This table gathers calculated values of mean nearest-neighbour distance and formation energy for 7 crystals of space group I-4m2. The calculations used r2SCAN and were run in VASP 6.6.1.

| crystal | mean nearest-neighbour distance (Å) | formation energy (eV/atom) |
|---|---|---|
| SiPb | 2.899 | 0.601 |
| CoNi2Ru3Si3 | 2.356 | 0.023 |
| Ge4TeSeS2 | 2.706 | -0.056 |
| SrMnCuAs2 | 2.658 | -0.768 |
| Sc3Ga5N8 | 1.990 | -1.039 |
| Mg5Se2S3 | 2.488 | -1.575 |
| KAlF4 | 1.866 | -3.532 |

As a general tendency, the formation energy is higher in crystals whose mean nearest-neighbour distance is larger. The trend does not hold for SrMnCuAs2 and CoNi2Ru3Si3. Although SrMnCuAs2 has the larger mean nearest-neighbour distance (2.658 Å versus 2.356 Å), its formation energy of -0.768 eV/atom is lower than the 0.023 eV/atom of CoNi2Ru3Si3.